The table contains 11 crystals that contain aluminium. For each crystal it shows the Grüneisen parameter and mean nearest-neighbour distance, calculated with PET-OMAD-S in UPET 0.3.1.

```
crystal   structure  Grüneisen parameter at 300 K  mean nearest-neighbour distance (Å)
Al2InN3        P3m1                          0.75                               1.9245
ScAlN2          R3m                          0.79                               1.9468
Ta2AlB6        R-3m                          1.72                               1.9558
Al2S3            Cc                          0.78                               2.2264
Al3InAs4      P-43m                          0.52                               2.4865
ZnAlRh2      P4/mmm                          1.96                               2.5708
AlCu           R-3m                          1.86                               2.5768
Al8Ru3Os       Immm                          1.70                               2.5812
TiAlAgIr      F-43m                          2.30                               2.6860
NbAl       I4_1/amd                          1.77                               2.7626
TiAl          P-3m1                         −0.04                               2.7861
```

For these crystals, the mean nearest-neighbour distance and the Grüneisen parameter are not related in any obvious way. For NbAl and TiAl, the mean nearest-neighbour distance is 2.7626 Å and 2.7861 Å, respectively, which is nearly the same. The Grüneisen parameter is 1.77 and -0.04, which is clearly different. Of all crystals in the table, TiAlAgIr has the largest Grüneisen parameter and TiAl the smallest.